# A table of crystals of space group P2/m that contain nitrogen with their volumes per atom

We consider 14 crystals of space group P2/m that contain nitrogen. Their volumes per atom, given in the table, are results of PET-OMAD-S calculations carried out in UPET. The column of mean atomic masses is derived from the formulas and not from the calculations.

```
crystal     mean atomic mass (u)  volume per atom (Å³)
Sc5GaN6                    31.55                  10.9
YScAlN3                    33.81                  11.3
Sc7InN8                    33.85                  11.3
Al2GaInN4                  36.82                   9.7
NaScZn4N4                  38.55                  11.2
Y2AlGaN4                   41.32                  11.5
ZrTiN2                     41.78                  10.6
YGa5N6                     43.46                  10.3
SrCaBrN                    55.40                  22.0
ZrHfTiRuN4                 59.33                  10.4
La4H3N3                    60.07                  16.4
LuScIn2N4                  63.20                  12.3
ZrW2MoN4                   76.36                  10.4
Ta6CN5                     97.31                  10.6
```

No clear tendency links the volume per atom with the mean atomic mass in this set of crystals. For ZrTiN2 and ZrW2MoN4, the volumes per atom are nearly equal (10.6 Å³, 10.4 Å³), whereas the mean atomic masses, 41.78 u and 76.36 u, differ markedly. The volume per atom is largest for SrCaBrN, which reaches 22.0 Å³, and smallest for Al2GaInN4, which has 9.7 Å³.